Mean nearest-neighbour distance and density of crystals that contain germanium

For 7 crystals that contain germanium, mean nearest-neighbour distance and density were computed at the r2SCAN level with GPAW 26.7.0, as listed below. The mean atomic mass is derived from the composition alone, not from the calculations.

```
crystal            mean atomic mass (u)  mean nearest-neighbour distance (Å)  density (g/cm³)
Si3Ge4Sn (Cm)                        62                               2.4311              4.4
Zr3GeO8 (Pmmm)                       40                               2.0188              5.5
ZrTiSi2Ge2 (P2)                      57                               2.6102              5.8
HfTi3Si4Ge4 (C2)                     60                               2.5755              6.5
Ni3Pd3Si2Ge (P-6)                    69                               2.3780              9.0
TaGe (Cmmm)                         127                               2.5946             10.9
CoPt3Si3Ge (Pm)                     100                               2.3664             11.4
```

Crystals with a higher density mostly have a higher mean atomic mass as well. Compare ZrTiSi2Ge2 with Si3Ge4Sn: density 5.8 g/cm³ and 4.4 g/cm³, mean atomic mass 57 u and 62 u. Here the higher density comes with the lower mean atomic mass. Si3Ge4Sn is less dense than ZrTiSi2Ge2 despite its heavier atoms, because each atom takes up more room: 23.068 Å³ compared with 16.173 Å³. With density equal to mean atomic mass over volume per atom, that fully accounts for the result. The density is highest for CoPt3Si3Ge at 11.4 g/cm³ and lowest for Si3Ge4Sn at 4.4 g/cm³. Whether every crystal here can actually be made is not settled by these calculations, and some are known only on paper.